# Computed ionisation energy, minimum direct gap and surface energy across films with (100) faces

The table lists the ionisation energy, minimum direct gap and surface energy of 15 films with (100) faces, calculated with PBE in SIESTA.

```
crystal         crystal structure    film  ionisation energy (eV)  minimum direct gap (eV)  surface energy (J/m²)
HfGeO4(100)                  Cmmm   6.5 Å                   7.894                     1.45                   0.61
HfSnO4(100)                  Cmmm  13.7 Å                   7.423                     1.32                   0.87
HfTiO4(100)                  Pmma   7.8 Å                   6.604                     2.78                   0.76
NbVO5(100)                 Pmn2_1   9.3 Å                   6.564                     1.76                   0.61
KClO3(100)                   Pnma  13.8 Å                   6.442                     5.06                   0.11
Na3Ag2Cl5(100)               C2/m  22.9 Å                   6.375                     2.41                   0.49
AlB2N3(100)                 I-4m2   5.4 Å                   5.835                     2.84                   1.00
SrHfO3(100)                I4/mcm   8.7 Å                   5.547                     3.71                   1.29
ZrO2(100)                P4_2/nmc  16.3 Å                   5.507                     3.36                   1.24
MgZn2O3(100)                   C2   4.8 Å                   5.452                     2.05                   1.27
Zn4CdTe5(100)               I-4m2   4.4 Å                   5.317                     2.39                   0.25
GeSe2(100)                   Fdd2  12.7 Å                   5.218                     1.15                   0.27
HfO2(100)                P4_2/nmc   5.3 Å                   4.710                     2.70                   1.80
LiBeAs(100)                P4/nmm   9.4 Å                   4.190                     1.34                   0.77
Na2HgO2(100)               I4/mmm   3.5 Å                   2.593                     1.83                   0.54
```

At 7.894 eV, the ionisation energy of HfGeO4(100) is the highest in the set. That of Na2HgO2(100), 2.593 eV, is the lowest. Within this set, the ionisation energy does not follow the surface energy in any clear way. HfTiO4(100) and LiBeAs(100) have nearly the same surface energy (0.76 J/m² and 0.77 J/m²), but their ionisation energy differs clearly: 6.604 eV against 4.190 eV.